Here we give the minimum optical phonon frequency, maximum zone-centre phonon frequency without LO shift and density for 8 crystals of space group Cm. These are calculated values, obtained with MACE-MPA-0+D3(BJ) in MACE. The mean atomic mass column needs no calculation, since it is fixed by the formula of each crystal.

| crystal | min. optical phonon at Γ (cm⁻¹) | mean atomic mass (u) | max. phonon at Γ, no LO shift (cm⁻¹) | density (g/cm³) |
|---|---|---|---|---|
| Sc2SiGeO7 | 92.0 | 27.51 | 1027.9 | 3.8 |
| In2SiGeO7 | 96.7 | 40.21 | 1023.8 | 5.3 |
| Y2SiGeO7 | 95.6 | 35.50 | 968.6 | 4.3 |
| La2SiGeO7 | 52.5 | 44.59 | 922.3 | 4.9 |
| NaLaZr2O6 | −42.2 | 44.03 | 792.5 | 5.1 |
| Lu4S5O | 58.0 | 87.62 | 527.6 | 7.3 |
| Al2In3As5 | 49.3 | 77.30 | 349.7 | 4.9 |
| Zn5Te3Se2 | 44.9 | 86.76 | 216.9 | 5.5 |

Where the mean atomic mass is higher, the maximum zone-centre phonon frequency without LO shift is usually lower. Compare In2SiGeO7 and Y2SiGeO7. The mean atomic mass of In2SiGeO7 (40.21 u) is higher than that of Y2SiGeO7 (35.50 u), but the maximum zone-centre phonon frequency without LO shift of In2SiGeO7 (1023.8 cm⁻¹) is higher than that of Y2SiGeO7 (968.6 cm⁻¹). Mean maximum zone-centre phonon frequency without LO shift: 985.6 cm⁻¹ for the 4 crystals that contain germanium, 471.7 cm⁻¹ for all others.

Some frequencies in the table are listed as negative. By convention, these are imaginary frequencies, and they show that the structure, as given, is not stable. A calculation of this type does not establish that a crystal can be made, and several of the crystals here exist only on paper.